So what we're looking at is volume per atom and density for 7 elemental crystals, all calculated with HSE06 in VASP 6.6.1.

| crystal | structure | volume per atom (Å³) | density (g/cm³) |
|---|---|---|---|
| Au | bcc | 17.566 | 18.619 |
| Ta | bcc | 17.989 | 16.703 |
| Te | P3_121 | 36.255 | 5.844 |
| Ge | P4_32_12 | 20.716 | 5.822 |
| Ge | diamond | 22.994 | 5.245 |
| Si | Ia-3 | 18.100 | 2.577 |
| Na | bcc | 37.669 | 1.013 |

For volume per atom, the two ends are Na at 37.669 Å³ and Au at 17.566 Å³. A crystal with a larger volume per atom here usually has a lower density, though it isn't a strict rule. Not every crystal fits, though. Te has a volume per atom of 36.255 Å³ against 18.100 Å³ for Si, but its density, at 5.844 g/cm³, is higher than the 2.577 g/cm³ of Si. The density of Te is higher than that of Si, even with a larger volume per atom. That comes down entirely to mass: the atoms of Te average 128 u, while those of Si average 28 u. So two crystals can match in volume per atom and still differ in density: Ta and Si have 17.989 Å³ and 18.100 Å³, but 16.703 g/cm³ and 2.577 g/cm³.